Crystals of space group R3: calculated Debye temperature, longitudinal speed of sound and volume per atom

Each row of the table below is one of 11 crystals of space group R3. The columns give the Debye temperature, longitudinal speed of sound and volume per atom, which we calculated with MACE-MPA-0 in MACE.

| crystal | elastic Debye temperature (K) | longitudinal speed of sound (km/s) | volume per atom (Å³) |
|---|---|---|---|
| MnSnSe3 | 196.37 | 3.12 | 24.9 |
| Li2VBiO6 | 360.02 | 4.61 | 11.3 |
| Hf2ZnCdO6 | 297.27 | 4.77 | 12.7 |
| Zr3Sn3N8 | 278.04 | 4.81 | 16.0 |
| ZnCo4Ge3 | 436.29 | 5.60 | 12.4 |
| ScAlGaBiO6 | 475.01 | 5.92 | 11.3 |
| Mn2CdSnO6 | 408.16 | 6.05 | 12.0 |
| ScAl2InS6 | 389.71 | 6.18 | 19.6 |
| HfZn2GeO6 | 512.95 | 6.19 | 10.9 |
| LaSc2TiO6 | 458.73 | 6.41 | 12.7 |
| GaFe3O6 | 523.71 | 6.73 | 10.6 |

Of all the crystals, GaFe3O6 had the highest Debye temperature (523.71 K), while MnSnSe3 had the lowest (196.37 K). When we sorted the crystals by Debye temperature, the longitudinal speed of sound mostly rose along with it: where the Debye temperature was higher, the longitudinal speed of sound was usually higher too. The trend did not hold for every pair. Li2VBiO6 had the higher Debye temperature (360.02 K against 278.04 K), yet its longitudinal speed of sound (4.61 km/s) was lower than that of Zr3Sn3N8 (4.81 km/s). The tendency did not hold for ZnCo4Ge3 and ScAl2InS6 either. Although ZnCo4Ge3 had a higher Debye temperature (436.29 K, compared with 389.71 K for ScAl2InS6), its longitudinal speed of sound (5.60 km/s) was lower than that of ScAl2InS6 (6.18 km/s). The mean Debye temperature was 294.19 K for the 3 crystals that contain tin and 431.71 K for all the others.